### Crystals of space group P-6m2: minimum optical phonon frequency, formation energy and elastic constant C11

Below are the minimum optical phonon frequency, formation energy and elastic constant C11 of 8 crystals of space group P-6m2. They come from MACE-MPA-0+D3(BJ) calculations in MACE 0.3.16. The column for mean atomic mass is derived from the formula rather than calculated.

```
crystal    min. optical phonon at Γ (cm⁻¹)  formation energy (eV/atom)  mean atomic mass (u)  C11 (GPa)
InSe                                 17.01                       -0.50                 96.90      65.65
Y4As2Se3                            -40.92                       -1.39                 82.49      78.83
K2Hg2SbP                            -37.16                       -0.27                105.35      82.26
Al2SeS                               32.34                       -0.77                 41.25     100.61
Y4As2S3                             -43.94                       -1.63                 66.85     110.58
Y4As2O3                             -94.15                       -2.40                 61.50     146.47
Sc2CdSnO6                          -223.40                       -2.40                 41.70     216.35
AlGaIn2O6                            87.37                       -2.23                 42.23     262.93
```

In the series Y4As2O3 -2.40 eV/atom, Y4As2S3 -1.63 eV/atom, Y4As2Se3 -1.39 eV/atom, one element moves down its group. The formation energy rises at each step. In most cases, a higher formation energy goes with a lower elastic constant C11. An exception is AlGaIn2O6. Its formation energy of -2.23 eV/atom is higher than the -2.40 eV/atom of Y4As2O3. Its elastic constant C11 of 262.93 GPa is higher than the 146.47 GPa of Y4As2O3. The mean formation energy is -2.34 eV/atom among the 3 crystals that contain oxygen and -0.91 eV/atom among the remaining ones. Imaginary phonon frequencies appear in the table as negative numbers. Their presence means that this form of the structure is not stable.